### Calculated density, formation energy and volume per atom of crystals of space group Amm2

I calculated the density, formation energy and volume per atom of 9 crystals of space group Amm2 with MACE-MPA-0 in MACE and list the results in the table below. Unlike the other columns, the mean atomic mass requires no calculation and is derived from the formula alone.

| crystal | density (g/cm³) | mean atomic mass (u) | formation energy (eV/atom) | volume per atom (Å³) |
|---|---|---|---|---|
| Li8TiSnO8 | 3.021 | 19.4 | -2.24 | 10.692 |
| Mg3Zn5O8 | 4.254 | 33.0 | -2.00 | 12.876 |
| TiNiSi4 | 4.643 | 36.5 | -0.26 | 13.048 |
| Hf3TiO8 | 8.932 | 59.3 | -3.51 | 11.020 |
| Ni2PtRu3Si3 | 10.213 | 77.8 | -0.50 | 12.644 |
| Zr3RuW2Si3 | 9.269 | 91.9 | -0.72 | 16.456 |
| Zn3CdTe4 | 5.390 | 102.4 | -0.48 | 31.535 |
| In2W2PC | 10.536 | 106.7 | 0.25 | 16.820 |
| Cu6BiSbTe8 | 6.167 | 108.3 | -0.08 | 29.159 |

As a rule, though not without exceptions, the crystals with a higher mean atomic mass are also those whose volume per atom is larger. Compare Hf3TiO8 and Mg3Zn5O8. The mean atomic mass of Hf3TiO8 is higher (59.3 u against 33.0 u), but its volume per atom is smaller (11.020 Å³ against 12.876 Å³), contrary to the tendency.